Below are densities of states near the Fermi level of 11 crystals that contain ruthenium. They come from PBE calculations run in GPAW. Structure relaxation was done separately, with PBEsol. The mean atomic mass column is derived from the formula alone.

```
crystal,structure,DOS within 0.2 eV of the Fermi level (states/eV per atom),mean atomic mass (u)
AlCd2Ru,Pm,0.7,88.2
ZrRuAs,P-62m,0.6,89.1
Al4CuRu,P4/mmm,0.3,45.4
TiTaRu2,P4/mmm,0.8,107.7
Ni3PtRu4,P4/mmm,1.4,96.9
RuO2,I4_1/amd,0.7,44.4
TiRu2BiO6,R3,0.7,55.5
NiRuSi4,R-3m,0.3,45.4
TiRuS4,Cmmm,0.6,46.2
Al3CuPtRu,Pmmm,0.4,73.4
Fe2RuPb,Heusler,1.2,105.0
```

The density of states near the Fermi level and the mean atomic mass tend to rise together. One exception involves RuO2 and Al3CuPtRu. Of the two, RuO2 has the higher density of states near the Fermi level, 0.7 states/eV per atom to 0.4 states/eV per atom. Its mean atomic mass, at 44.4 u, is lower than the 73.4 u of Al3CuPtRu. The 3 crystals that contain aluminium have a mean density of states near the Fermi level of 0.5 states/eV per atom. The others average 0.8 states/eV per atom.